This table gives surface energy and mean nearest-neighbour distance for 15 films with (100) faces. Calculations done in SevenNet 0.13.0 at the SevenNet-l3i5 level.

| crystal | crystal structure | film | surface energy (J/m²) | mean nearest-neighbour distance (Å) |
|---|---|---|---|---|
| TiVO4(100) | P-42_1m | 9.1 Å | 0.7 | 1.8370 |
| AlGaO3(100) | C2/m | 17.7 Å | 0.6 | 1.8619 |
| ZrTiO4(100) | C2/m | 12.2 Å | 0.8 | 1.9153 |
| MgZnO2(100) | Pmn2_1 | 9.8 Å | 1.1 | 1.9509 |
| Sr2ScVO6(100) | I4/m | 5.5 Å | 0.7 | 1.9631 |
| FeTeS(100) | Pmn2_1 | 7.2 Å | 0.7 | 2.2679 |
| CoNiSiGe(100) | P2_1 | 9.2 Å | 1.0 | 2.2977 |
| ZrCo2Si2(100) | I4/mmm | 3.7 Å | 2.2 | 2.3191 |
| AlGa2As2P(100) | Imm2 | 6.0 Å | 0.7 | 2.3890 |
| Zn4CdSe5(100) | I-4m2 | 8.2 Å | 0.3 | 2.4616 |
| AlIn2As3(100) | I-4m2 | 10.5 Å | 0.5 | 2.5742 |
| BaPd2As2(100) | I4/mmm | 4.5 Å | 0.4 | 2.6120 |
| NbMo(100) | Cmmm | 6.5 Å | 2.5 | 2.6661 |
| ThGe2(100) | Cmmm | 4.0 Å | 0.9 | 2.7793 |
| HfGeTe(100) | P4/nmm | 9.6 Å | 1.0 | 2.8379 |

The surface energy of NbMo(100) is the highest here, 2.5 J/m². That of Zn4CdSe5(100) is the lowest, 0.3 J/m². No clear link between mean nearest-neighbour distance and surface energy in this table. CoNiSiGe(100) and ZrCo2Si2(100) have nearly the same mean nearest-neighbour distance (2.2977 Å and 2.3191 Å). Their surface energies differ clearly: 1.0 J/m² and 2.2 J/m².